The following table summarizes calculated minimum optical phonon frequency and elastic constant C13 for 13 crystals of three elements. The calculations employed PET-OMAD-S as implemented in UPET 0.3.1.

| crystal | min. optical phonon at Γ (cm⁻¹) | C13 (GPa) |
|---|---|---|
| Zr2CN (P4/mmm) | 209 | 95 |
| NbMo3N4 (P-3m1) | 130 | 222 |
| TaAl2Ru (I4/mmm) | 115 | 105 |
| AlGa4P5 (I-4) | 106 | 59 |
| AlCuAg (R3m) | 90 | 83 |
| Be2CdS3 (I-4m2) | 86 | 63 |
| RbBrO3 (R3m) | 72 | 12 |
| SrIF (P4/nmm) | 55 | 13 |
| Cu5PdSn6 (P-3m1) | 48 | 63 |
| Cd2SnS3 (I4/mmm) | 45 | 42 |
| InMo3S3 (P6_3/m) | 43 | 32 |
| HgCdSe2 (P3m1) | 24 | 36 |
| Si5GeC4 (P3m1) | 22 | 17 |

The elastic constant C13 ranges from 12 GPa for RbBrO3 to 222 GPa for NbMo3N4. With some exceptions, the crystals with a higher minimum optical phonon frequency also show a higher elastic constant C13. One departure from the trend concerns RbBrO3 and HgCdSe2: the minimum optical phonon frequency of RbBrO3 is higher (72 cm⁻¹ versus 24 cm⁻¹), yet its elastic constant C13 (12 GPa) is lower than that of HgCdSe2 (36 GPa). Similarly, SrIF and Cd2SnS3 depart from the trend: although the minimum optical phonon frequency of SrIF is higher (55 cm⁻¹ compared with 45 cm⁻¹), its elastic constant C13 is lower (13 GPa versus 42 GPa).